## Computed minimum direct gaps of crystals with the wurtzite structure

The following values are calculated, not measured: minimum direct gaps for 13 crystals with the wurtzite structure, obtained with G0W0@PBE in VASP. Structural relaxation was carried out separately, with PBEsol, prior to these calculations. Note that the mean atomic mass column comes from the chemical formula, not from the calculations.

\begin{tabular}{lrr}
\hline
crystal & mean atomic mass (u) & minimum direct gap (eV) \\
\hline
MgTe & 75.95 & 3.72 \\
MgSe & 51.64 & 4.14 \\
AlAs & 50.95 & 2.59 \\
CuCl & 49.50 & 1.65 \\
BeSe & 43.99 & 5.38 \\
BAs & 42.87 & 2.98 \\
AlP & 28.98 & 3.34 \\
BP & 20.89 & 3.61 \\
AlN & 20.49 & 5.79 \\
SiC & 20.05 & 4.99 \\
LiF & 12.97 & 12.01 \\
BeO & 12.51 & 10.38 \\
BN & 12.41 & 10.26 \\
\hline
\end{tabular}

The mean atomic mass and the minimum direct gap broadly move in opposite directions. Crystals with a higher mean atomic mass mostly have a smaller minimum direct gap. This does not hold for MgSe and BAs. Although the mean atomic mass of MgSe is higher (51.64 u compared with 42.87 u), its minimum direct gap is larger (4.14 eV compared with 2.98 eV). The minimum direct gap falls at every step of the series BN 10.26 eV, BP 3.61 eV, BAs 2.98 eV, in which one element descends its group.